**Change in volume per atom, maximum gap near the Fermi level and distance to the site's neighbours of zinc-doped crystals**

Below are the change in volume per atom, maximum gap near the Fermi level and distance to the site's neighbours of 7 zinc-doped crystals. They were calculated with PBEsol. The program was VASP.

```
crystal   crystal structure                                                                defect  change in volume (%)  max. gap near the Fermi level (eV)  mean distance to neighbours (Å)
NaScO2                 R-3m  Zn-doped, +4.5% biaxial strain in the (0001) plane, cell of 28 atoms                 0.317                                 2.4                           2.5079
GaAl3As4              P-43m                                            Zn-doped, cell of 32 atoms                -0.198                                 1.2                           2.4401
GaIn2P3                P3m1                                            Zn-doped, cell of 36 atoms                -0.334                                 0.5                           2.4084
Al3AsP2                Imm2                                            Zn-doped, cell of 30 atoms                -0.276                                 1.2                           2.3921
AlInP2                  R3m                                            Zn-doped, cell of 28 atoms                -0.488                                 1.3                           2.3872
LiAlO2               Pna2_1                                            Zn-doped, cell of 32 atoms                 3.033                                 4.1                           2.0844
BN              zinc blende                                            Zn-doped, cell of 54 atoms                 3.006                                 3.8                           1.8107
```

The table shows a tendency. The change in volume per atom mostly grows with the maximum gap near the Fermi level. Zn-doped AlInP2 and Zn-doped GaAl3As4 go against this tendency. The maximum gap near the Fermi level of Zn-doped AlInP2 is larger, at 1.3 eV against 1.2 eV. Yet its change in volume per atom is smaller, at -0.488 % against -0.198 %.

The mean change in volume per atom is -0.366 % for the 3 crystals that contain phosphorus. It is 1.539 % for all other crystals. Among these crystals, the change in volume per atom is largest for Zn-doped LiAlO2 (3.033 %). It is smallest for Zn-doped AlInP2 (-0.488 %).